The calculations used EAM as implemented in LAMMPS. They were carried out for 12 crystals that contain copper. The table gives the resulting mean nearest-neighbour distance and elastic constant C33.

| crystal | mean nearest-neighbour distance (Å) | C33 (GPa) |
|---|---|---|
| Al4CuPt (P4/mmm) | 2.5541 | 95.96 |
| CoNi2Cu (R3m) | 2.4917 | 305.02 |
| Co6Ni5Cu (P3m1) | 2.4999 | 294.99 |
| TaCu5 (P6_322) | 2.5585 | 251.83 |
| Al3CuAg (P3m1) | 2.6098 | 120.02 |
| Co2CuAg (R3m) | 2.5384 | 242.62 |
| TiAlCu (P3m1) | 2.7231 | 157.87 |
| Co9Cu5 (P3m1) | 2.5084 | 289.49 |
| FeCo3Cu3W (P-4m2) | 2.5279 | 156.27 |
| Co7Cu3 (P3m1) | 2.5070 | 299.28 |
| NiCu2Pt (I4/mmm) | 2.5337 | 218.71 |
| Co3Cu (P-6m2) | 2.5043 | 308.50 |

The mean nearest-neighbour distance and the elastic constant C33 tend to move in opposite directions. This holds for most entries. Compare TaCu5 with FeCo3Cu3W. TaCu5 has the larger mean nearest-neighbour distance of the two, 2.5585 Å against 2.5279 Å. Its elastic constant C33 is still higher, 251.83 GPa against 156.27 GPa. This pair is an exception. A further exception involves TiAlCu and Al4CuPt. The mean nearest-neighbour distance is 2.7231 Å for TiAlCu and 2.5541 Å for Al4CuPt. So TiAlCu has the larger mean nearest-neighbour distance. Its elastic constant C33 of 157.87 GPa is nevertheless higher than the 95.96 GPa of Al4CuPt. Sorted by mean nearest-neighbour distance, the table starts with CoNi2Cu at 2.4917 Å. It ends with TiAlCu at 2.7231 Å. A similar mean nearest-neighbour distance does not imply a similar elastic constant C33. Al4CuPt has 2.5541 Å and TaCu5 has 2.5585 Å. The elastic constants C33 are 95.96 GPa and 251.83 GPa.